**Calculated density of states near the Fermi level and work function of sheets that contain tungsten**

For this exercise I calculated the density of states near the Fermi level and work function of 6 sheets that contain tungsten with LDA, running SIESTA, and collected the results in the table below. All calculations start from structures relaxed with another method, PBE+D3(BJ).

<table>
<tr><th>crystal</th><th>form</th><th>DOS within 0.2 eV of the Fermi level (states/eV per atom)</th><th>work function (eV)</th></tr>
<tr><td>WSeC</td><td>2 layers</td><td>0.339</td><td>4.4</td></tr>
<tr><td>W4Te7Se</td><td>2 layers</td><td>0.223</td><td>4.6</td></tr>
<tr><td>WMoTe4</td><td>2 layers</td><td>0.239</td><td>4.6</td></tr>
<tr><td>NbW2Se3S3</td><td>single layer</td><td>0.396</td><td>5.7</td></tr>
<tr><td>NbW3S8</td><td>single layer</td><td>0.304</td><td>6.0</td></tr>
<tr><td>NbWO4</td><td>2 layers</td><td>0.326</td><td>7.5</td></tr>
</table>

The work function and density of states near the Fermi level columns show no clear relation to each other. The work function ranges from 4.4 eV for WSeC up to 7.5 eV for NbWO4.